Here you will find 10 crystals of space group P-6m2 with their density, mean nearest-neighbour distance and maximum zone-centre phonon frequency without LO shift, each value calculated using rVV10 as implemented in the unnamed plane-wave code.

```
crystal   density (g/cm³)  mean nearest-neighbour distance (Å)  max. phonon at Γ, no LO shift (cm⁻¹)
GaBP2                 2.8                               2.0990                                   588
MoSnS4                4.6                               2.5404                                   398
NbRuS4                4.7                               2.4541                                   381
NbSnS4                4.4                               2.5785                                   354
KGaSeS                3.1                               2.7603                                   331
NbW3Se8               8.1                               2.5892                                   302
Ga2TeSe               5.0                               2.5524                                   275
PtMoTe4               8.2                               2.7721                                   253
InPbAsI2              5.1                               3.0147                                   238
TaWTe4                8.8                               2.8022                                   221
```

As a rough rule in this set, the larger the mean nearest-neighbour distance, the lower the maximum zone-centre phonon frequency without LO shift, with some pairs breaking the pattern. KGaSeS runs against this trend. Its mean nearest-neighbour distance is larger than that of Ga2TeSe (2.7603 Å against 2.5524 Å), yet its maximum zone-centre phonon frequency without LO shift is higher (331 cm⁻¹ against 275 cm⁻¹). The largest mean nearest-neighbour distance in the table belongs to InPbAsI2, at 3.0147 Å. At the other end, GaBP2 has the smallest mean nearest-neighbour distance, at 2.0990 Å.